For 7 films with (110) faces, ionisation energy, electron affinity and band gap were calculated with PBE+D3 in PySCF 2.15.1 and are given in the table. Before these calculations, the structures had been relaxed with PBEsol.

| crystal | crystal structure | film | ionisation energy (eV) | electron affinity (eV) | band gap (eV) |
|---|---|---|---|---|---|
| In2SbP(110) | – | 8 Å, Sb at the surface | 4.24 | 3.7 | 0.52 |
| In2SbAs(110) | – | 9 Å, Sb at the surface | 4.41 | 3.7 | 0.67 |
| InAs(110) | – | 9 Å, As at the surface | 4.90 | 4.0 | 0.90 |
| RbBr(110) | CsCl type | 11.5 Å | 5.28 | 1.5 | 3.74 |
| InP(110) | – | 8 Å, P at the surface | 5.31 | 4.0 | 1.33 |
| GaP(110) | zinc blende | 11.5 Å | 5.31 | 4.2 | 1.14 |
| LiCl(110) | rock salt | 14.3 Å | 6.79 | 1.6 | 5.21 |

The largest band gap was found for LiCl(110), at 5.21 eV. The smallest band gap was that of In2SbP(110), at 0.52 eV. Where the band gap was larger, the ionisation energy was mostly higher too. The comparison of RbBr(110) with GaP(110) ran the other way. With 3.74 eV against 1.14 eV, RbBr(110) had the larger band gap, yet its ionisation energy of 5.28 eV was lower than the 5.31 eV of GaP(110). A mean band gap of 0.85 eV was found for the 4 crystals that contain indium, and of 3.36 eV for the others.